This log entry collects the density and volume per atom of 14 crystals of two elements, calculated at the PBE level in VASP. For reference, the mean atomic mass is read off the formula rather than calculated.

| crystal | structure | density (g/cm³) | volume per atom (Å³) | mean atomic mass (u) |
|---|---|---|---|---|
| AgMo7 | Im-3m | 10.2 | 15.9 | 97.44 |
| TaGe | P6_3/mmc | 9.5 | 22.2 | 126.79 |
| Ti3Al5 | Pmmm | 3.6 | 16.0 | 34.81 |
| CaS | zinc blende | 1.9 | 31.4 | 36.07 |
| Ti3Pt | Pm-3n | 8.8 | 16.0 | 84.67 |
| GaP | NiAs type | 4.8 | 17.4 | 50.35 |
| Li2P3 | C2/m | 1.9 | 19.1 | 21.36 |
| Rh3Ir | Pmm2 | 14.6 | 14.2 | 125.24 |
| Li5Mg | P-62m | 0.8 | 20.2 | 9.83 |
| Fe3Ge | Fm-3m | 8.5 | 11.7 | 60.04 |
| SiSn | R3m | 4.4 | 27.9 | 73.40 |
| Y2Cl3 | C2/m | 3.4 | 27.5 | 56.83 |
| Si3Ge | Cmcm | 3.1 | 21.2 | 39.22 |
| Mg3Ru2 | P4_132 | 5.4 | 16.8 | 55.01 |

The highest density in the table belongs to Rh3Ir (14.6 g/cm³), the lowest density to Li5Mg (0.8 g/cm³). On the whole, density and mean atomic mass rise together. Where the density is higher, the mean atomic mass is mostly higher too. An exception is Ti3Al5 against Si3Ge. Its density is higher (3.6 g/cm³ against 3.1 g/cm³), yet its mean atomic mass is lower (34.81 u against 39.22 u). Heavier atoms, lower density: for Si3Ge this comes from the larger volume per atom, 21.2 Å³ compared with 16.0 Å³ for Ti3Al5. One more exception: GaP has a higher density than Y2Cl3 (4.8 g/cm³ against 3.4 g/cm³), and yet its mean atomic mass of 50.35 u is lower than Y2Cl3's 56.83 u. Density of Y2Cl3 is below that of GaP in spite of heavier atoms, because each atom of Y2Cl3 occupies more volume, 27.5 Å³ versus 17.4 Å³.